Each row is one of 17 crystals that contain antimony. The columns hold the maximum zone-centre phonon frequency without LO shift, longitudinal speed of sound and mean nearest-neighbour distance. We calculated them in MACE with MACE-MPA-0.

| crystal | max. phonon at Γ, no LO shift (cm⁻¹) | longitudinal speed of sound (km/s) | mean nearest-neighbour distance (Å) |
|---|---|---|---|
| Nb2Cd3Sb4 (P-43m) | 159 | 3.55 | 2.7721 |
| InCu9SnSb (P4mm) | 182 | 4.11 | 2.7278 |
| TaFeSb (half-Heusler) | 189 | 5.24 | 2.5573 |
| GaIn2Sb3 (Cm) | 193 | 3.59 | 2.7628 |
| GaSb (zinc blende) | 199 | 3.94 | 2.6860 |
| Sc5NiSb3 (P6_3/mcm) | 219 | 4.60 | 2.8113 |
| Zr5Bi3Sb (P6_3/mcm) | 224 | 4.14 | 2.9654 |
| Al4GaSb5 (Cm) | 283 | 4.45 | 2.6846 |
| AlGaInSb3 (P3m1) | 285 | 3.88 | 2.7106 |
| AlGa3Sb3As (P3m1) | 294 | 4.21 | 2.6092 |
| Ga2InBSb4 (P3m1) | 460 | 3.86 | 2.5624 |
| LaRu2SbO6 (R3) | 489 | 4.97 | 2.1117 |
| InB4Sb5 (R3m) | 492 | 4.48 | 2.3580 |
| Ga3B2SbAs3N3 (P31m) | 560 | 4.49 | 1.9308 |
| TiRuSb2O6 (C2/m) | 606 | 5.08 | 2.0166 |
| BiSbO4 (Cmmm) | 684 | 5.46 | 2.0703 |
| Sn2Sb2O7 (Fd-3m) | 693 | 6.13 | 2.1402 |

Of all crystals here, Sn2Sb2O7 has the highest longitudinal speed of sound: 6.13 km/s. Nb2Cd3Sb4 has the lowest longitudinal speed of sound: 3.55 km/s. Compare the longitudinal speed of sound with the mean nearest-neighbour distance. On the whole, a higher longitudinal speed of sound comes with a smaller mean nearest-neighbour distance. Compare Sc5NiSb3 with Ga2InBSb4. The longitudinal speed of sound is 4.60 km/s for Sc5NiSb3 and 3.86 km/s for Ga2InBSb4. By the tendency, you would expect the opposite of what we find: the mean nearest-neighbour distance of Sc5NiSb3 is larger, 2.8113 Å against 2.5624 Å. Among the crystals that contain oxygen, 4 in all, the mean longitudinal speed of sound is 5.41 km/s. Among the others it is 4.20 km/s. Here is a pair with almost the same longitudinal speed of sound: Al4GaSb5 at 4.45 km/s, Ga3B2SbAs3N3 at 4.49 km/s. The mean nearest-neighbour distance tells them apart. It is 2.6846 Å for Al4GaSb5 and 1.9308 Å for Ga3B2SbAs3N3.